# Crystals of space group Cm that contain nitrogen: mean nearest-neighbour distance, density and formation energy

For 15 crystals of space group Cm that contain nitrogen, the mean nearest-neighbour distance, density and formation energy were calculated with r2SCAN using VASP, and the results are given below.

| crystal | mean nearest-neighbour distance (Å) | density (g/cm³) | formation energy (eV/atom) |
|---|---|---|---|
| In2AsN | 2.3253 | 6.197 | -0.07 |
| ZrHfSN2 | 2.2170 | 7.749 | -1.90 |
| Zr2W3MoN6 | 2.1863 | 11.707 | -0.76 |
| Zr2HfTi3N6 | 2.1720 | 7.572 | -1.94 |
| Nb3W3C2N4 | 2.1702 | 12.042 | -0.66 |
| Al4As2PN | 2.1653 | 3.390 | -0.66 |
| Sc2AlInN4 | 2.1620 | 5.429 | -1.35 |
| HfTi5C3N3 | 2.1243 | 6.703 | -1.54 |
| Al2In4SbN5 | 2.0466 | 5.753 | -0.30 |
| AlGa5As2N4 | 2.0318 | 5.601 | -0.46 |
| Ga3InN4 | 1.9710 | 6.343 | -0.49 |
| Al4Ga2AsN5 | 1.9551 | 4.432 | -1.01 |
| ScAl2Ga3N6 | 1.9270 | 4.691 | -1.17 |
| Al6PN5 | 1.9262 | 3.091 | -1.33 |
| ScAl3N4 | 1.9058 | 3.331 | -1.67 |

Crystals with a higher density tend to have a larger mean nearest-neighbour distance as well. An exception to this tendency is Ga3InN4: its density is higher than that of Al4As2PN (6.343 g/cm³ against 3.390 g/cm³), yet its mean nearest-neighbour distance is smaller (1.9710 Å against 2.1653 Å). The 8 crystals that contain aluminium have a mean density of 4.465 g/cm³, the remaining ones a mean of 8.330 g/cm³.